Crystals that contain indium: elastic constant C33 and longitudinal speed of sound

For 11 crystals that contain indium, the elastic constant C33 and longitudinal speed of sound were calculated with AM05 using SIESTA, and the results are collected in the table below.

```json
[
  {"crystal": "AlGaInAs3", "structure": "P3m1", "C33 (GPa)": 129.5, "longitudinal speed of sound (km/s)": 4.79},
  {"crystal": "AlGaIn2As4", "structure": "P-42m", "C33 (GPa)": 91.3, "longitudinal speed of sound (km/s)": 4.58},
  {"crystal": "CaIn2Te4", "structure": "I-4", "C33 (GPa)": 15.9, "longitudinal speed of sound (km/s)": 2.41},
  {"crystal": "InP", "structure": "wurtzite", "C33 (GPa)": 126.2, "longitudinal speed of sound (km/s)": 4.78},
  {"crystal": "InCuO2", "structure": "R-3m", "C33 (GPa)": 320.6, "longitudinal speed of sound (km/s)": 5.19},
  {"crystal": "AlGaIn2Sb4", "structure": "P-42m", "C33 (GPa)": 62.0, "longitudinal speed of sound (km/s)": 3.72},
  {"crystal": "InCd2AgSe4", "structure": "I-42m", "C33 (GPa)": 64.7, "longitudinal speed of sound (km/s)": 3.60},
  {"crystal": "Sc2GaInO6", "structure": "R-3", "C33 (GPa)": 195.4, "longitudinal speed of sound (km/s)": 6.71},
  {"crystal": "InN", "structure": "wurtzite", "C33 (GPa)": 191.5, "longitudinal speed of sound (km/s)": 5.24},
  {"crystal": "InCu2Sb", "structure": "P-6m2", "C33 (GPa)": 159.2, "longitudinal speed of sound (km/s)": 3.97},
  {"crystal": "AlInO3", "structure": "R3m", "C33 (GPa)": 319.9, "longitudinal speed of sound (km/s)": 7.27}
]
```

Taken as a whole, the table suggests that a higher elastic constant C33 usually accompanies a higher longitudinal speed of sound. An exception is InP compared with InCu2Sb: although the longitudinal speed of sound of InP is higher (4.78 km/s against 3.97 km/s), its elastic constant C33 is lower (126.2 GPa against 159.2 GPa). Another exception is found in Sc2GaInO6 and InCuO2. Although Sc2GaInO6 has the higher longitudinal speed of sound, at 6.71 km/s compared with 5.19 km/s, its elastic constant C33 is lower, being 195.4 GPa against 320.6 GPa for InCuO2. Among the crystals that contain oxygen, 3 in all, the mean elastic constant C33 comes to 278.6 GPa, whereas the other entries give a mean of 105.0 GPa. Comparing InCuO2 with InN shows that similar longitudinal speeds of sound (5.19 km/s, 5.24 km/s) can coexist with quite different elastic constants C33 (320.6 GPa, 191.5 GPa). In terms of elastic constant C33, InCuO2 (320.6 GPa) and CaIn2Te4 (15.9 GPa) mark the two ends of the range.